The table below lists bulk modulus, formation energy and elastic constant C33 for 12 crystals of four elements, all calculated at the SevenNet-l3i5 level with SevenNet.

| crystal | bulk modulus (GPa) | formation energy (eV/atom) | C33 (GPa) |
|---|---|---|---|
| Mg2HgTe2Se (P3m1) | 35.43 | −0.73 | 63 |
| Mn4Hg2TeSe5 (P3m1) | 43.28 | −0.30 | 49 |
| MgCd2Hg3Se6 (P3m1) | 43.35 | −0.51 | 68 |
| CsLaBi2O7 (P4/mmm) | 57.61 | −1.54 | 74 |
| Ga3SbAsP (P3m1) | 60.07 | −0.26 | 102 |
| TaSi7Ge4C4 (P3m1) | 116.00 | 0.19 | 174 |
| Zr2HfPb3O9 (P3m1) | 116.22 | −2.48 | 171 |
| HfSnPb2O6 (R3m) | 118.91 | −1.98 | 188 |
| AlGaHg2O4 (P-3m1) | 128.50 | −1.46 | 298 |
| CsZr2BiO6 (P4/mmm) | 144.93 | −2.40 | 306 |
| KGdRu2O6 (P4/mmm) | 177.20 | −1.61 | 260 |
| Rb3Ta2NbO9 (P-3m1) | 178.90 | −2.49 | 302 |

The highest elastic constant C33 in the table belongs to CsZr2BiO6, at 306 GPa, and the lowest to Mn4Hg2TeSe5, at 49 GPa. Crystals with a higher elastic constant C33 mostly have a higher bulk modulus as well, though not in every case. For Mg2HgTe2Se and Mn4Hg2TeSe5, things go the other way: Mg2HgTe2Se leads in elastic constant C33 with 63 GPa against 49 GPa, but its bulk modulus is lower, at 35.43 GPa compared with 43.28 GPa. On average, the elastic constant C33 comes to 60 GPa for the 3 crystals that contain selenium, against 208 GPa for the rest.